**Results for crystals of four elements, Fermi velocity, degree of spin polarisation near the Fermi level and density of states near the Fermi level**

This log entry collects the Fermi velocity, degree of spin polarisation near the Fermi level and density of states near the Fermi level of 11 crystals of four elements, calculated at the r2SCAN level in VASP 6.6.1. No relaxation was part of these runs. The structures had already been relaxed with PBE. The column for mean atomic mass is fixed by each formula and was not calculated. Calculations of this type leave open whether all these crystals can be made, and a number of them exist only on paper.

```
crystal           mean Fermi velocity (×10⁵ m/s)  degree of spin polarisation (%)  mean atomic mass (u)  DOS within 0.2 eV of the Fermi level (states/eV per atom)
CoCuAgSn (F-43m)                             7.8                               19                  87.3                                                        0.3
HfCrCN (P4/mmm)                              6.0                               43                  64.1                                                        0.2
MnCoNiSi (F-43m)                             5.2                                8                  50.2                                                        0.3
MnAlNiSn (F-43m)                             4.9                               12                  64.8                                                        0.4
CuAgPtIr (P3m1)                              4.5                               18                 139.7                                                        0.8
HfVCN (P4/mmm)                               4.3                               60                  63.9                                                        0.4
ZnCdFeNi (Pmm2)                              4.2                               48                  73.1                                                        0.5
TiCrCN (R3m)                                 3.9                               46                  31.5                                                        0.4
NiAgAuPd (Cm)                                3.8                               58                 117.5                                                        0.7
FeNiAuPt (Pmmm)                              3.2                               68                 126.6                                                        0.7
AlCoNiPt (P4mm)                              2.5                               45                  84.9                                                        0.9
```

Sorting by degree of spin polarisation near the Fermi level roughly reverses the order by Fermi velocity, with a higher degree of spin polarisation near the Fermi level usually meaning a lower Fermi velocity. An exception is HfVCN against AlCoNiPt. Its degree of spin polarisation near the Fermi level is higher (60 % against 45 %), yet its Fermi velocity is higher (4.3 ×10⁵ m/s against 2.5 ×10⁵ m/s). A further pair goes against the trend as well. Compared with MnCoNiSi, CoCuAgSn has the higher degree of spin polarisation near the Fermi level, 19 % against 8 %, but its Fermi velocity, at 7.8 ×10⁵ m/s, is higher than the 5.2 ×10⁵ m/s of MnCoNiSi. Among the 3 crystals that contain cobalt, the mean degree of spin polarisation near the Fermi level comes to 24 %, while the others have a mean of 44 %. The highest degree of spin polarisation near the Fermi level in the table belongs to FeNiAuPt (68 %), the lowest degree of spin polarisation near the Fermi level to MnCoNiSi (8 %).